Listed below are the gap between filled and empty levels and maximum atomic spin moment of 10 point defects in crystals that contain tellurium. None of the values is taken from experiment: each was calculated with HSE06, with VASP used for the runs. The crystal structures had been relaxed with PBEsol before these calculations were made.

```
crystal	crystal structure	defect	gap between filled and empty levels (eV)	max. spin moment of an atom (μB)
Cd4Te3Se	P-43m	Cd interstitial, cell of 33 atoms	0.000	0.00
CdTe	zinc blende	V-doped, cell of 32 atoms	0.000	2.13
ZnCdTe2	P3m1	B-doped, +1.5% biaxial strain in the (0001) plane, cell of 36 atoms	0.000	0.12
CdHgTeS	P3m1	11.1% V, +0.8% biaxial strain in the (0001) plane	0.000	2.01
Sb2Te2Se	–	Sb vacancy (next to 6 Te), sheet, cell of 34 atoms	0.153	0.23
GaTe	–	As-doped, sheet, cell of 36 atoms	0.392	0.20
Ga3Te2Se	–	Sb-doped, sheet, cell of 36 atoms	0.419	0.20
Cd2TeS	R3m	Cd vacancy (next to 1 S and 3 Te), cell of 27 atoms	0.445	0.28
MoTeS	–	14.3% P, sheet	0.645	0.19
ZnTe	wurtzite	Mn-doped, cell of 36 atoms	2.240	4.39
```

The 5 crystals that contain cadmium have a mean gap between filled and empty levels of 0.089 eV, whereas the mean for the others is 0.770 eV. The gap between filled and empty levels and the maximum atomic spin moment appear to vary independently of each other in this set.